Calculated mean nearest-neighbour distance, effective hole mass, electron affinity and ionisation energy for single layers

The table below lists the mean nearest-neighbour distance, effective hole mass, electron affinity and ionisation energy of 8 single layers, calculated with rev-vdW-DF2 in CP2K.

```
crystal     mean nearest-neighbour distance (Å)  hole mass (mₑ)  electron affinity (eV)  ionisation energy (eV)
MoO3                                     1.7767            1.20                     7.0                    8.66
ScAgP2S6                                 2.1787            0.78                     4.4                    6.38
Hf3SeS5                                  2.5565            0.25                     5.3                    6.46
ZrHf3Se5S3                               2.6029            0.19                     5.4                    5.96
WTeSe                                    2.6280            0.53                     3.6                    4.87
SnSeS                                    2.6791            0.38                     5.6                    6.32
GeSb2Te4                                 3.0144            0.29                     4.3                    5.11
GeBi2Te4                                 3.0625            0.58                     4.3                    5.32
```

The largest electron affinity in the table was found for MoO3, at 7.0 eV. The smallest electron affinity was that of WTeSe, at 3.6 eV. On the whole, the ionisation energy tended to be higher where the electron affinity was larger. Comparing ZrHf3Se5S3 with ScAgP2S6 gave an exception. ZrHf3Se5S3 had a larger electron affinity, 5.4 eV against 4.4 eV, and still an ionisation energy that was lower, 5.96 eV against 6.38 eV. Likewise, SnSeS had a larger electron affinity than Hf3SeS5, 5.6 eV as opposed to 5.3 eV, while the ionisation energy of SnSeS was lower than that of Hf3SeS5, 6.32 eV as opposed to 6.46 eV. The 3 crystals that contain tellurium had a mean electron affinity of 4.1 eV, the others one of 5.5 eV.